### Calculated values of band gaps: crystals that contain potassium

The following values of band gaps for 14 crystals that contain potassium are calculated, not measured. The calculations used PBE as implemented in GPAW. No calculation is needed for the mean atomic mass, which is determined by the formula.

```
crystal             mean atomic mass (u)  band gap (eV)
KHf2BiSe6 (P4/mmm)                107.89          0.000
KZn4BiO3 (P-6m2)                   61.96          0.000
KGaBr3 (R3c)                       69.71          0.000
KNaAu4 (P6_3mc)                   141.66          0.000
K2RuBr3Cl3 (R3m)                   58.37          0.000
K2TaSbO6 (P4/mmm)                  47.69          0.386
KVCu2Se4 (Ama2)                    66.63          0.822
K2PdCl4 (P4/mmm)                   46.63          1.390
KBiS2 (R-3m)                       78.05          1.415
KLaTi2O6 (Fm-3m)                   36.97          1.773
KO (P-62m)                         27.55          2.167
K2BaS2 (P-3m1)                     55.93          2.671
K3CO3F (R-3c)                      24.54          3.883
K2LiLaCl6 (Fm-3m)                  43.67          4.639
```

On the whole, the mean atomic mass tends to be lower where the band gap is larger. Compare KBiS2 and K2RuBr3Cl3: the band gap is larger for KBiS2 (1.415 eV as opposed to 0.000 eV), yet the mean atomic mass of KBiS2 is higher, at 78.05 u against 58.37 u.